The table lists elastic constant C13 and band gap for 6 crystals of four elements, calculated with PBEsol in VASP.

```
crystal             C13 (GPa)  band gap (eV)
TiTaW2Mo4 (P4/mmm)      170.8           0.00
Al3Ga2InSb6 (P3m1)       25.0           0.00
GePbTeSe (R3m)           29.8           0.40
Al2InSbAs2 (I-4m2)       45.6           0.62
Na2SnAs2S6 (P-3)         15.2           0.88
KLaZr2O6 (P4/mmm)       100.2           3.00
```

There is no evident relation between the elastic constant C13 and the band gap among the crystals listed.